**Summary of band gaps in crystals of two elements**

r2SCANh calculations in the unnamed plane-wave code give the band gaps shown below for 8 crystals of two elements. These calculations use structures relaxed with PBEsol. Only the mean atomic mass is not a calculated quantity, as it is set by the formula.

| crystal | structure | mean atomic mass (u) | band gap (eV) |
|---|---|---|---|
| Cu2O | Pn-3m | 48 | 1.7 |
| ZrSe2 | P2_1/c | 83 | 1.0 |
| SnO2 | P4_2/mnm | 50 | 2.5 |
| GeO2 | Pbcn | 35 | 3.6 |
| WO3 | R-3c | 58 | 1.8 |
| SnO2 | I-42d | 50 | 3.7 |
| In2Te3 | Cm | 122 | 1.1 |
| TiO2 | Fd-3m | 27 | 4.7 |

A higher mean atomic mass mostly goes with a smaller band gap. Compared with Cu2O, SnO2 (P4_2/mnm) has a higher mean atomic mass (50 u, 48 u) and still a larger band gap (2.5 eV, 1.7 eV). The band gap spans from 1.0 eV for ZrSe2 to 4.7 eV for TiO2.